We list below the static permittivity, minimum direct gap and birefringence of 6 crystals that contain silicon. None of these numbers is measured: all come from PBEsol calculations run in VASP 6.6.1.

| crystal | structure | static relative permittivity | minimum direct gap (eV) | birefringence, extraordinary less ordinary index |
|---|---|---|---|---|
| ZrSiO4 | P-6m2 | 4.18 | 4.98 | 0.0072 |
| SiGeO4 | I-4 | 4.54 | 4.80 | 0.0117 |
| Si3N4 | P31c | 8.19 | 4.61 | −0.0149 |
| SiC5 | P3m1 | 7.95 | 3.05 | −0.0224 |
| Si2GeN4 | R3m | 13.32 | 2.59 | 0.0347 |
| SiGeS4 | I-4 | 8.56 | 2.57 | 0.0508 |

As a rule of thumb, a higher static permittivity goes with a smaller minimum direct gap in this table, with some exceptions. Si3N4 and SiC5 go against this. Although Si3N4 has the higher static permittivity of the two (8.19 and 7.95), its minimum direct gap of 4.61 eV is larger than the 3.05 eV of SiC5. Of all the crystals in the table, ZrSiO4 has the largest minimum direct gap, 4.98 eV, and SiGeS4 the smallest, 2.57 eV.